All values of distance to the site's neighbours, density of states near the Fermi level and change in volume per atom in this table come from PBE calculations performed with VASP on 10 point defects in crystals that contain nitrogen.

```
crystal   crystal structure                      defect  mean distance to neighbours (Å)  DOS within 0.4 eV of the Fermi level (states/eV per atom)  change in volume (%)
MgSnN2                P-6m2   S-doped, cell of 32 atoms                            2.440                                                       0.05                 4.812
TaWN2                Pmc2_1                       25% C                            2.221                                                       0.25                 0.636
Ta3CN2                 Amm2                    8.33% Bi                            2.398                                                       0.29                 2.591
ZrN               rock salt  Sn-doped, cell of 32 atoms                            2.345                                                       0.33                 1.388
TiNbCN                  R3m  Zr-doped, cell of 28 atoms                            2.240                                                       0.35                 1.944
HfN             zinc blende  Nb-doped, cell of 32 atoms                            2.114                                                       0.35                -0.558
NbMoCN                 P3m1   P-doped, cell of 32 atoms                            2.361                                                       0.44                 3.016
Nb8N5                  Cmmm   W-doped, cell of 26 atoms                            2.138                                                       0.54                -0.656
Ti2NbVN4               Pmmm                       25% H                            2.159                                                       0.57                -1.946
ScV2BrN2              P-6m2   P-doped, cell of 24 atoms                            2.283                                                       0.70                -1.568
```

- Among these crystals, P-doped ScV2BrN2 has the highest density of states near the Fermi level, 0.70 states/eV per atom, and S-doped MgSnN2 the lowest density of states near the Fermi level, 0.05 states/eV per atom.
- There is a general tendency for the change in volume per atom to be smaller where the density of states near the Fermi level is higher.
- Compared with TaWN2 with 25% C, P-doped NbMoCN has a higher density of states near the Fermi level (0.44 states/eV per atom vs. 0.25 states/eV per atom) and still a larger change in volume per atom (3.016 % vs. 0.636 %), contrary to the trend.